## Results for films that contain tin: mean nearest-neighbour distance and surface energy

This table gives calculated values of the mean nearest-neighbour distance and surface energy for 15 films that contain tin. All calculations were carried out with MACE-MPA-0 in MACE 0.3.16.

```
crystal            crystal structure    film  mean nearest-neighbour distance (Å)  surface energy (J/m²)
SnPb4S5(010)                    Immm   5.8 Å                                 2.65                   0.08
Sn3Te2(010)                   P2_1/m   6.0 Å                                 2.91                   0.17
Ge2SnTeSe2(11-20)               P3m1   8.3 Å                                 2.68                   0.20
AgSnBi(11-20)                   R-3m   9.0 Å                                 2.89                   0.36
ZrSnS4(110)                     Imma   7.7 Å                                 2.51                   0.36
AuSn(10-10)                NiAs type  11.5 Å                                 2.84                   0.49
MgSnAs2(110)                   I-42d   6.5 Å                                 2.61                   0.51
InPtSn(010)                     Pmmn   9.1 Å                                 2.76                   0.70
ZnSnO3(001)                     C2/m   7.7 Å                                 1.98                   0.84
CaSnO3(0001)                     R-3  10.2 Å                                 2.12                   0.87
CdSnO3(11-20)                    R3c   5.5 Å                                 2.08                   0.90
Sr2HfSnO6(100)                  I4/m   5.8 Å                                 2.10                   1.03
Sr2SnO4(110)                    Cmce   7.8 Å                                 2.13                   1.05
SnO2(110)                       Pbcn  11.0 Å                                 2.04                   1.27
SnSiO4(001)                  P-42_1m  11.9 Å                                 1.84                   2.25
```

There is a general tendency for the surface energy to fall as the mean nearest-neighbour distance rises: a larger mean nearest-neighbour distance mostly goes with a lower surface energy. Sr2SnO4(110) and ZnSnO3(001) go against this tendency. The mean nearest-neighbour distance is larger for Sr2SnO4(110) (2.13 Å) than for ZnSnO3(001) (1.98 Å), whereas the surface energy of Sr2SnO4(110), 1.05 J/m², is higher than that of ZnSnO3(001), 0.84 J/m². The mean nearest-neighbour distance ranges from 1.84 Å for SnSiO4(001) to 2.91 Å for Sn3Te2(010).